Density of states near the Fermi level, maximum shift of a host atom, defect formation energy and outward shift of the neighbours of point defects in crystals that contain sulfur

Listed here are 9 point defects in crystals that contain sulfur with their density of states near the Fermi level, maximum shift of a host atom, defect formation energy and outward shift of the neighbours, calculated at the rev-vdW-DF2 level using VASP.

```
crystal      crystal structure                                             defect  DOS within 0.4 eV of the Fermi level (states/eV per atom)  max. shift of a host atom (Å)  defect formation energy (eV)  mean outward shift of neighbours (Å)
Ta2PdS6                   C2/m   Pd-on-S antisite (site 3 of 3), cell of 27 atoms                                                      0.151                            0.1                          1.85                                   0.0
NbW2SnS8                 P-6m2   Sn-on-S antisite (site 1 of 4), cell of 36 atoms                                                      0.366                            0.3                          2.89                                   0.1
TiMoTe2S2                P-6m2                Te-on-Ti antisite, cell of 24 atoms                                                      0.503                            0.2                          4.45                                   0.2
TaMoSe2S2                P-6m2                        S vacancy, cell of 23 atoms                                                      0.246                            0.4                          3.10                                   0.2
HfWTe2S2                 P-6m2                 Te-on-S antisite, cell of 24 atoms                                                      0.458                            0.1                          1.47                                   0.1
NbW2MoS8                  Pmm2          S vacancy (site 3 of 4), cell of 23 atoms                                                      0.208                            0.1                          2.89                                   0.0
Bi3Sb3Se4S2               P3m1  Sb-on-Se antisite (site 2 of 4), cell of 36 atoms                                                      0.208                            0.1                          1.11                                   0.0
TiPtS4                   P-3m1                       Pt vacancy, cell of 23 atoms                                                      0.413                            0.6                          3.86                                  −0.1
TaMoS4                   P-6m2                       Mo vacancy, cell of 23 atoms                                                      0.690                            0.1                          6.63                                   0.0
```

As a tendency, the density of states near the Fermi level and the defect formation energy rise together: the crystals whose density of states near the Fermi level is higher are mostly those whose defect formation energy is higher. Compared with the S vacancy in TaMoSe2S2, the Te-on-S antisite in HfWTe2S2 has a higher density of states near the Fermi level, 0.458 states/eV per atom against 0.246 states/eV per atom. Its defect formation energy, however, is lower: 1.47 eV for the Te-on-S antisite in HfWTe2S2 and 3.10 eV for the S vacancy in TaMoSe2S2. I treat the defects as neutral and give their energies for exchange of atoms with the pure elements.